The following table holds mean nearest-neighbour distance, density and formation energy of 15 crystals that contain copper, as computed with r2SCAN in the unnamed plane-wave code.

\begin{tabular}{lrrrr}
\hline
crystal & structure & mean nearest-neighbour distance (Å) & density (g/cm³) & formation energy (eV/atom) \\
\hline
TiTlCuN2 & P-4m2 & 2.1841 & 6.94 & -0.3782 \\
CdCu2SiS4 & Ama2 & 2.2144 & 4.12 & -0.4993 \\
MgCu4P2 & P4\_2/mnm & 2.3413 & 5.96 & -0.2628 \\
LiCuS & P4\_2/mmc & 2.4070 & 3.97 & -0.8349 \\
AlCuRh & half-Heusler & 2.4423 & 7.16 & -0.1240 \\
HfZnCu2Se4 & I-4 & 2.4445 & 6.21 & -0.7479 \\
Ni2CuSn & P3m1 & 2.5354 & 9.58 & -0.0645 \\
AlCu2Mo & P4/mmm & 2.5478 & 7.94 & -0.0224 \\
Cu2PtRh & P4mm & 2.5561 & 13.51 & -0.0211 \\
Ni5CuSn6 & P-3m1 & 2.5568 & 8.59 & -0.1742 \\
SrNiCuAs2 & I-4m2 & 2.5721 & 6.47 & -0.6581 \\
Cu3AuSn4 & C2/m & 2.6037 & 9.10 & -0.0298 \\
RbCuAgBr4 & P4\_2/mmc & 2.6246 & 3.91 & -0.8676 \\
In3NiCu & P3m1 & 2.6327 & 8.49 & -0.1261 \\
Y4InCu3 & Im-3m & 3.0840 & 6.08 & -0.2894 \\
\hline
\end{tabular}

The formation energy and the density tend to rise together here: a higher formation energy usually comes with a higher density. Compare MgCu4P2 with SrNiCuAs2: the formation energy of MgCu4P2 is higher (-0.2628 eV/atom against -0.6581 eV/atom), and still its density is lower, at 5.96 g/cm³ against 6.47 g/cm³. The comparison of CdCu2SiS4 with HfZnCu2Se4 yields a further exception. Here CdCu2SiS4 shows the higher formation energy, -0.4993 eV/atom against -0.7479 eV/atom for HfZnCu2Se4, and still its density is lower, namely 4.12 g/cm³ rather than 6.21 g/cm³. The density is highest for Cu2PtRh (13.51 g/cm³) and lowest for RbCuAgBr4 (3.91 g/cm³). Mean density: 9.09 g/cm³ for the 3 crystals that contain tin, 6.73 g/cm³ for all others.